### Volume per atom, density of states near the Fermi level and lattice parameter c for a set of crystals with the hcp structure

For 11 crystals with the hcp structure, the volume per atom, density of states near the Fermi level and lattice parameter c given here were calculated with TPSS, using VASP 6.6.1.

| crystal | volume per atom (Å³) | DOS within 0.2 eV of the Fermi level (states/eV per atom) | c (Å) |
|---|---|---|---|
| Sn | 26.90 | 0.527 | 5.3429 |
| Hf | 21.96 | 0.777 | 5.0223 |
| Ru | 13.60 | 0.792 | 4.2852 |
| Ir | 14.40 | 1.213 | 4.4426 |
| Ta | 18.41 | 1.302 | 5.0843 |
| Nb | 18.37 | 1.377 | 5.1895 |
| Cr | 11.54 | 1.452 | 4.4195 |
| Rh | 13.87 | 1.671 | 4.3648 |
| La | 36.31 | 1.804 | 6.0638 |
| Y | 32.37 | 1.950 | 5.6463 |
| Pd | 14.94 | 2.291 | 4.5989 |

Among the crystals listed, Pd has the highest density of states near the Fermi level, at 2.291 states/eV per atom, and Sn the lowest, at 0.527 states/eV per atom. Within this table, the density of states near the Fermi level and the lattice parameter c show no clear relation to each other.